### Antimony-doped crystals and their calculated change in volume per atom, distance to the site's neighbours and maximum atomic spin moment

The following table gives change in volume per atom, distance to the site's neighbours and maximum atomic spin moment for 13 antimony-doped crystals. The values were obtained from r2SCAN calculations performed with the unnamed plane-wave code.

| crystal | crystal structure | defect | change in volume (%) | mean distance to neighbours (Å) | max. spin moment of an atom (μB) |
|---|---|---|---|---|---|
| La3SO3 | R-3 | Sb-doped, cell of 28 atoms | 3.44 | 3.174 | 0.024 |
| ZnAlGaO4 | Imma | Sb-doped, cell of 28 atoms | 5.23 | 2.194 | 0.100 |
| Ag3SeNO3 | R3c | Sb-doped, cell of 32 atoms | 0.53 | 1.918 | 0.104 |
| MgTiO3 | R-3 | Sb-doped, cell of 40 atoms | 2.88 | 2.221 | 0.124 |
| ZnCu2SiSe4 | Pmn2_1 | Sb-doped, cell of 32 atoms | 3.05 | 2.657 | 0.126 |
| Mg2PN3 | Cmc2_1 | Sb-doped, cell of 48 atoms | 2.82 | 2.415 | 0.177 |
| ZrSiO4 | I4_1/a | Sb-doped, cell of 48 atoms | 2.92 | 1.959 | 0.180 |
| GeBi2O5 | Cmc2_1 | Sb-doped, cell of 32 atoms | 3.25 | 1.979 | 0.207 |
| Mg2Zn3S5 | R3m | Sb-doped, cell of 40 atoms | 1.67 | 2.709 | 0.238 |
| Zn4CdTe4Se | Imm2 | Sb-doped, cell of 50 atoms | 0.93 | 2.978 | 0.336 |
| Sr5TeSe4 | I4/m | Sb-doped, cell of 40 atoms | 1.24 | 3.296 | 0.521 |
| Al2NiO4 | spinel | Sb-doped, cell of 28 atoms | 5.12 | 2.095 | 1.452 |
| Co | fcc | Sb-doped, cell of 27 atoms | 2.96 | 2.589 | 1.957 |

- No clear relation between distance to the site's neighbours and maximum atomic spin moment is evident in this table.
- A mean distance to the site's neighbours of 2.220 Å is found for the 7 entries that contain oxygen, as against 2.774 Å for the others.
- Among the crystals listed, Sb-doped Sr5TeSe4 has the largest distance to the site's neighbours (3.296 Å) and Sb-doped Ag3SeNO3 the smallest (1.918 Å).